Calculated values of effective hole mass and minimum direct gap for a set of crystals that contain silicon

For this table we calculated the effective hole mass and minimum direct gap of 6 crystals that contain silicon, using EV93 as implemented in VASP 6.6.1. The geometries going into these calculations come from a prior relaxation with r2SCAN. Unlike the other columns, the mean atomic mass is worked out from the formula alone.

```
crystal    structure  hole mass (mₑ)  minimum direct gap (eV)  mean atomic mass (u)
CaLa2SiO6        R-3           1.577                      4.1                  44.2
Ti2SiGeO8      I-4m2           2.103                      2.8                  27.0
SiGeSn2O8      I-4m2           2.878                      2.1                  38.8
HfSiC2        P6_3mc           0.505                      1.3                  57.6
TiSiC2        P6_3mc           0.732                      1.1                  25.0
ZrSiC2        P6_3mc           0.286                      0.9                  35.8
```

At the upper end of the minimum direct gap range is CaLa2SiO6, with 4.1 eV. At the lower end is ZrSiC2, with 0.9 eV. Crystals with a larger effective hole mass tend to have a larger minimum direct gap as well, though not in every case. An example that goes the other way: the effective hole mass of SiGeSn2O8 (2.878 mₑ) is larger than that of CaLa2SiO6 (1.577 mₑ), and still SiGeSn2O8 has a smaller minimum direct gap, 2.1 eV compared with 4.1 eV. The mean minimum direct gap is 3.0 eV for the 3 crystals that contain oxygen and 1.1 eV for all the others. Take TiSiC2 1.1 eV, ZrSiC2 0.9 eV, HfSiC2 1.3 eV: a single element moves down its group, and the minimum direct gap does not follow a steady trend along the way.